Here you'll find 9 crystals of space group P3m1. For each, the elastic constant C44, Debye temperature and mean nearest-neighbour distance were calculated with MACE-MPA-0 in MACE 0.3.16.

| crystal | C44 (GPa) | elastic Debye temperature (K) | mean nearest-neighbour distance (Å) |
|---|---|---|---|
| B2PN | 87.16 | 873 | 1.7006 |
| Nb2WCN2 | 91.20 | 530 | 2.1977 |
| Co4PtRu2Si2Ge2 | 37.75 | 317 | 2.3954 |
| TaNbMo | 85.28 | 282 | 2.7780 |
| MgZn5TeS5 | 12.80 | 264 | 2.3985 |
| MgCd2SeS2 | 13.31 | 216 | 2.5488 |
| Cd6TeSe2S3 | 11.78 | 178 | 2.6296 |
| ZnCdHgTe3 | 12.02 | 157 | 2.7845 |
| SiSn3Pb2 | 8.91 | 133 | 2.7529 |

There is a general tendency here: the Debye temperature is mostly higher where the elastic constant C44 is higher. Nb2WCN2 and B2PN go against the trend. With 91.20 GPa against 87.16 GPa, Nb2WCN2 has the higher elastic constant C44, yet its Debye temperature of 530 K is lower than the 873 K of B2PN. On average, the Debye temperature is 184 K for the 3 crystals that contain cadmium and 400 K for the rest. At 873 K, the Debye temperature of B2PN is the highest Debye temperature here. The lowest Debye temperature is that of SiSn3Pb2, at 133 K.